### Band gap and density of crystals of four elements, calculated values

For 12 crystals of four elements, the band gap and density listed here were obtained from calculations with PBEsol, carried out in VASP. The mean atomic mass is not a result of the calculations. It follows directly from the chemical formula.

| crystal | band gap (eV) | density (g/cm³) | mean atomic mass (u) |
|---|---|---|---|
| Co2CuBiO4 (C2/m) | 0.000 | 8.411 | 56.8 |
| SrYIr4C4 (F222) | 0.000 | 11.723 | 99.3 |
| Zn3GaNi3As (Amm2) | 0.000 | 8.482 | 64.6 |
| Ba6BiAsN2 (Fm-3m) | 0.000 | 5.956 | 113.6 |
| ZrNbSn2O6 (R3m) | 0.000 | 6.150 | 51.8 |
| NaIn3P2Te2 (P-4m2) | 0.282 | 4.595 | 85.6 |
| AlB2PN2 (I-4m2) | 0.837 | 3.201 | 17.9 |
| Mg3Zn3Te5Se (P31m) | 1.022 | 4.630 | 82.2 |
| K2LaYTe4 (C2/m) | 1.303 | 4.709 | 102.1 |
| Lu2MgTiO6 (P4/mmm) | 2.050 | 7.831 | 51.8 |
| Li12WMoN8 (P-4m2) | 2.865 | 3.683 | 21.6 |
| Ti4GeSnO12 (C222) | 3.506 | 2.678 | 31.9 |

Taken as a whole, the table shows a smaller band gap for crystals whose density is higher. The tendency does not hold for Lu2MgTiO6 and NaIn3P2Te2. With a density of 7.831 g/cm³, Lu2MgTiO6 lies above NaIn3P2Te2 at 4.595 g/cm³, yet the band gap of Lu2MgTiO6 is larger, with 2.050 eV against 0.282 eV.

It is common for PBEsol to give band gaps smaller than measured ones.